# Crystals of space group P6_3/mmc: band gap and volume per atom

Below you will find 13 crystals of space group P6_3/mmc, together with their band gap and volume per atom. These numbers were calculated using VASP and BEEF-vdW.

```
crystal  band gap (eV)  volume per atom (Å³)
NaBeP              1.6                  17.2
NaBeAs             1.4                  19.2
NaBeSb             1.0                  23.6
WTe2               0.9                  27.0
MoTe2              0.9                  26.9
NaBeBi             0.7                  25.5
Ni3Ge              0.0                  11.6
Se2C               0.0                  17.3
Co3Si              0.0                  10.5
Ni3Sn              0.0                  13.2
Ni3Si              0.0                  10.9
Pd                 0.0                  15.8
NiSi               0.0                  15.7
```

In most cases, a crystal whose volume per atom is larger also has a larger band gap. Not every pair follows this. The band gap of NaBeBi (0.7 eV) is smaller than that of NaBeP (1.6 eV), even though NaBeBi has a larger volume per atom, 25.5 Å³ against 17.2 Å³.

WTe2 and NaBeAs form another exception: WTe2 has the larger volume per atom (27.0 Å³ against 19.2 Å³), yet its band gap of 0.9 eV is smaller than that of NaBeAs, which is 1.4 eV. Of the crystals in the table, WTe2 has the largest volume per atom, at 27.0 Å³, and Co3Si has the smallest, at 10.5 Å³.